Crystals of three elements: minimum direct gaps

For 9 crystals of three elements, the minimum direct gaps below were calculated with LDA in CP2K 2026.2. All crystal structures had first been relaxed with r2SCAN+rVV10. The mean atomic mass needs no calculation of the crystal. The formula gives it.

```
crystal   structure  mean atomic mass (u)  minimum direct gap (eV)
Ge3Sn5O8       Imm2                  58.7                      0.6
InB2N3         Cmcm                  29.7                      0.8
GaIn2N3        Cmcm                  56.9                      0.2
AlBN2         P-6m2                  16.5                      1.7
GaB2N3         Cmcm                  22.2                      2.6
InBN2          C2/m                  38.4                      0.2
ScBN2          Pmm2                  20.9                      0.8
ScB2N3         Cmcm                  18.1                      0.3
AlB2N3         Cmcm                  15.1                      3.3
```

Across AlB2N3 3.3 eV, GaB2N3 2.6 eV, InB2N3 0.8 eV, where one element moves down its group, the minimum direct gap drops step by step. Where the mean atomic mass is higher, the minimum direct gap tends to be smaller. InB2N3 and ScB2N3 go against it. Although the mean atomic mass of InB2N3 (29.7 u) is higher than that of ScB2N3 (18.1 u), its minimum direct gap (0.8 eV) is larger than the 0.3 eV of ScB2N3.